## Results for films with (110) faces that contain selenium: surface energy, mean nearest-neighbour distance, ionisation energy and band gap

The table lists the surface energy, mean nearest-neighbour distance, ionisation energy and band gap of 9 films with (110) faces that contain selenium, calculated with r2SCAN in the unnamed plane-wave code.

| crystal | crystal structure | film | surface energy (J/m²) | mean nearest-neighbour distance (Å) | ionisation energy (eV) | band gap (eV) |
|---|---|---|---|---|---|---|
| CuBSe2(110) | I-42d | 3.7 Å | 0.215 | 2.06 | 5.8 | 2.16 |
| HfCu2Se3(110) | C2/m | 7.5 Å | 0.533 | 2.38 | 5.4 | 1.32 |
| AlAgSe2(110) | I-42d | 8.5 Å | 0.422 | 2.41 | 6.0 | 2.19 |
| SnSeS(110) | Imma | 5.3 Å | 0.322 | 2.52 | 5.9 | 1.27 |
| InAgSe2(110) | I-42d | 10.9 Å | 0.348 | 2.58 | 5.9 | 1.33 |
| CdSe(110) | rock salt | 4.0 Å | 0.411 | 2.60 | 5.4 | 1.26 |
| Pb2SeS(110) | P4mm | 15.3 Å | 0.241 | 2.83 | 4.6 | 1.03 |
| KNaSe(110) | half-Heusler | 12.9 Å | 0.253 | 3.05 | 4.1 | 2.29 |
| Rb2Se(110) | antifluorite | 11.5 Å | 0.240 | 3.41 | 3.4 | 2.01 |

At 2.29 eV, the band gap of KNaSe(110) is the largest in the set, and at 1.03 eV, that of Pb2SeS(110) is the smallest. The band gap does not follow the surface energy in any clear way here. With almost equal surface energies of 0.241 J/m² and 0.240 J/m², the crystals Pb2SeS(110) and Rb2Se(110) still differ in band gap, at 1.03 eV and 2.01 eV.